**Table of isotopically pure lattice thermal conductivity at 300 K, volume per atom, bulk modulus and Young's modulus for crystals of space group Imm2**

Below are the isotopically pure lattice thermal conductivity at 300 K, volume per atom, bulk modulus and Young's modulus of 6 crystals of space group Imm2, all calculated with PBEsol using VASP.

```
crystal	lattice thermal conductivity at 300 K, single isotopes (W/(m K))	volume per atom (Å³)	bulk modulus (GPa)	Young's modulus (GPa)
B3PN2	208.9	7.65	272.07	576.69
Si9Ge	53.2	20.30	91.32	149.37
Al2GaAs3	38.9	22.85	71.43	102.11
In5As4P	20.6	27.66	57.55	71.12
Cd3TeSeS	4.3	28.94	50.84	41.17
Cd2HgS3	2.4	25.04	60.76	46.50
```

Of the crystals in the table, Cd3TeSeS has the largest volume per atom, at 28.94 Å³, and B3PN2 has the smallest volume per atom, at 7.65 Å³. Sorted by bulk modulus, the crystals stand in exactly the reverse order of their sorting by volume per atom, without exception.